**Band gaps of crystals of space group I-42m**

For 9 crystals of space group I-42m, the band gaps were calculated with PBE+D3(BJ). The calculations were run in Quantum ESPRESSO 7.5, and the results are collected in the table below. The crystal structures had been relaxed with PBEsol before these calculations. Unlike the other columns, the mean atomic mass comes from the formula alone.

| crystal | band gap (eV) | mean atomic mass (u) |
|---|---|---|
| CaLi2GeO4 | 4.4 | 24 |
| Ba6SiGeO10 | 3.3 | 60 |
| Ba6SiSnO10 | 1.9 | 63 |
| Al4As3P | 1.4 | 45 |
| Al4Sb3P | 1.1 | 63 |
| BaSrPb2S6 | 0.0 | 83 |
| CdCu2SnSe4 | 0.0 | 84 |
| CdAg2SnSe4 | 0.0 | 95 |
| SrCaPb2S6 | 0.0 | 73 |

The mean band gap is 3.2 eV for the 3 crystals that contain oxygen. It is 0.4 eV for all other crystals in the table. The table shows a tendency for the band gap to decrease as the mean atomic mass increases. The tendency does not hold for Ba6SiGeO10 and Al4As3P: Ba6SiGeO10 has the higher mean atomic mass, 60 u against 45 u, but a larger band gap, 3.3 eV against 1.4 eV.

The band gaps obtained with PBE+D3(BJ) usually fall below the measured ones.